### Maximum atomic spin moment and band gap of crystals of four elements

The maximum atomic spin moment and band gap in this table come from PBEsol0 calculations in VASP and cover 9 crystals of four elements. The crystal structures were relaxed with PBEsol before these calculations. The mean atomic mass column comes from the chemical formula alone.

```
crystal    structure  mean atomic mass (u)  max. spin moment of an atom (μB)  band gap (eV)
LiFeS2O8        C2/m                  21.2                             4.280          3.834
KCrAs2S7          C2                  42.3                             2.933          2.780
KCrSb2S7          C2                  50.8                             2.950          2.558
NiSiBi2O6         R3                  60.1                             1.720          5.132
Ba2NdNbO6       C2/m                  60.8                             2.838          4.691
Ba2NiWO6       Fm-3m                  61.3                             1.735          4.778
NiSnBi2O6         R3                  69.1                             1.717          4.465
HfNiBi2O6         R3                  75.1                             1.720          4.898
NiPbBi2O6         R3                  78.0                             1.695          3.229
```

Crystals with a higher mean atomic mass mostly have a smaller maximum atomic spin moment, though not in every case. Ba2NiWO6 does not fit the trend. Compared with NiSiBi2O6, its mean atomic mass is higher (61.3 u against 60.1 u), while its maximum atomic spin moment is larger (1.735 μB against 1.720 μB). The mean atomic mass hardly separates NiSiBi2O6 (60.1 u) from Ba2NdNbO6 (60.8 u). The maximum atomic spin moment does: 1.720 μB against 2.838 μB. Of all entries, LiFeS2O8 has the largest maximum atomic spin moment, at 4.280 μB, and NiPbBi2O6 has the smallest, at 1.695 μB.